The table lists the shear modulus, longitudinal speed of sound, formation energy and transverse speed of sound of 7 crystals that contain germanium, calculated with LDA in CP2K.

```
crystal,structure,shear modulus (GPa),longitudinal speed of sound (km/s),formation energy (eV/atom),transverse speed of sound (km/s)
CaGe2,P6_3mc,38,4.87,-0.53,2.9
GeSnTe2,P4/mmm,39,3.98,-0.12,2.4
GeSn2Te4,C2/m,16,3.07,-0.11,1.6
Ge3SnTe4,C2/m,40,4.03,-0.10,2.5
SiGe,Imm2,61,6.44,0.02,3.9
Si4Ge6SnPb,Pmm2,50,5.13,0.08,3.1
Si2Ge2PbC,Imm2,65,5.38,0.30,3.2
```

The formation energy ranges from −0.53 eV/atom for CaGe2 to 0.30 eV/atom for Si2Ge2PbC. Crystals with higher formation energies mostly have higher shear moduli as well. GeSn2Te4 and CaGe2 go against this. GeSn2Te4 has the higher formation energy (−0.11 eV/atom against −0.53 eV/atom), yet its shear modulus, 16 GPa, is lower than that of CaGe2, 38 GPa. Averaged over the 3 crystals that contain silicon, the formation energy is 0.13 eV/atom. For the remaining crystals it is −0.21 eV/atom.